The table below lists the ionisation energy, electron affinity and band gap of 11 films with (110) faces, calculated with HSE06@PBE in GPAW 26.7.0. These calculations start from structures that had already been relaxed with PBEsol.

| crystal | crystal structure | film | ionisation energy (eV) | electron affinity (eV) | band gap (eV) |
|---|---|---|---|---|---|
| LiAlF4(110) | P-43m | 11.7 Å | 11.6 | 2.718 | 8.8 |
| Cs2SnCl6(110) | Fm-3m | 7.3 Å | 8.2 | 3.898 | 4.3 |
| TaGaO4(110) | I4_1/amd | 4.5 Å | 9.2 | 5.033 | 4.2 |
| ZnO(110) | zinc blende | 4.8 Å | 7.4 | 4.207 | 3.2 |
| GeS2(110) | I-42d | 9.8 Å | 7.4 | 4.293 | 3.1 |
| Mg5Zn2O7(110) | – | 10 Å, Zn at the surface | 7.1 | 4.246 | 2.9 |
| CdS(110) | zinc blende | 14.4 Å | 6.6 | 4.271 | 2.4 |
| LiZnP(110) | – | 8 Å, Li at the surface | 4.5 | 2.507 | 2.0 |
| InP(110) | – | 8 Å, P at the surface | 5.6 | 3.683 | 1.9 |
| SiGe(110) | zinc blende | 17.7 Å, H-capped | 4.8 | 3.343 | 1.4 |
| LiAsSe2(110) | C2/m | 16.2 Å | 5.3 | 4.760 | 0.5 |

Crystals with a higher ionisation energy generally have a larger band gap as well, although the trend is not without exceptions. LiAsSe2(110) and LiZnP(110) go against this tendency. LiAsSe2(110) has the higher ionisation energy (5.3 eV against 4.5 eV), yet its band gap is smaller (0.5 eV against 2.0 eV). LiAlF4(110) tops the table for ionisation energy with 11.6 eV, while LiZnP(110) comes last with 4.5 eV.